### Crystals that contain cadmium and their calculated shear modulus and volume per atom

Each of the 13 crystals that contain cadmium in the table was calculated with PBE using CP2K, and the columns give their shear modulus and volume per atom.

```
crystal       structure  shear modulus (GPa)  volume per atom (Å³)
MgCdSn2O6            R3                   55                  12.8
CdO            P4_2/mnm                   17                  18.0
MnCd          CsCl type                   20                  18.4
MnCdS2            P-3m1                   21                  19.5
ScCd          CsCl type                   32                  22.3
CdPtPb           P4/nmm                   16                  24.6
Cd2SiGeAs4          I-4                   28                  25.8
CdHg2S3            P3m1                   16                  26.9
Cd2SeS             P3m1                   16                  28.1
Cd3Se2S           I-4m2                   16                  28.7
CdPbTeSe            R3m                   19                  29.6
CdSe        zinc blende                   15                  30.0
HgCdSe2             R3m                   14                  30.4
```

Crystals with a higher shear modulus tend to have a smaller volume per atom, although the trend is not without exceptions. Cd2SiGeAs4 and CdO show that the rule can fail. The shear modulus is higher for Cd2SiGeAs4 (28 GPa) than for CdO (17 GPa), whereas the volume per atom is larger for Cd2SiGeAs4 (25.8 Å³) than for CdO (18.0 Å³). Taking the 5 crystals that contain selenium as one group and the rest as another, the mean volume per atom comes to 29.4 Å³ and 21.0 Å³.

With PBE, calculated volumes usually come out slightly too large, and the densities correspondingly slightly too low. These results say nothing about whether all of the crystals can be made. A number of them exist only on paper.